Crystals that contain arsenic compared by longitudinal speed of sound, bulk modulus and Young's modulus

Below are 9 crystals that contain arsenic. For each, the table gives longitudinal speed of sound, bulk modulus and Young's modulus, calculated with SevenNet-l3i5 in SevenNet 0.13.0.

| crystal | structure | longitudinal speed of sound (km/s) | bulk modulus (GPa) | Young's modulus (GPa) |
|---|---|---|---|---|
| B5As4P | R3m | 6.7 | 129.8 | 164 |
| Mo3As2P | R32 | 5.5 | 163.5 | 160 |
| SbAsO5 | C2/c | 5.2 | 74.6 | 98 |
| V4Fe4BiAs3 | P-43m | 5.0 | 149.7 | 103 |
| NiAs3 | Im-3 | 4.7 | 97.1 | 92 |
| Ga4In2As3P3 | Cm | 4.7 | 59.7 | 85 |
| Mg14SiAs | Amm2 | 4.6 | 33.9 | 22 |
| TaAs | wurtzite | 4.5 | 161.2 | 94 |
| Ba2AsPBr2 | P1 | 3.2 | 31.5 | 28 |

Young's modulus and bulk modulus tend to move together. Where the Young's modulus is higher, the bulk modulus is mostly higher. Not every crystal fits. B5As4P has a higher Young's modulus than TaAs (164 GPa against 94 GPa), but a lower bulk modulus (129.8 GPa against 161.2 GPa). Mo3As2P has the highest bulk modulus in the table, at 163.5 GPa. Ba2AsPBr2 has the lowest bulk modulus, at 31.5 GPa.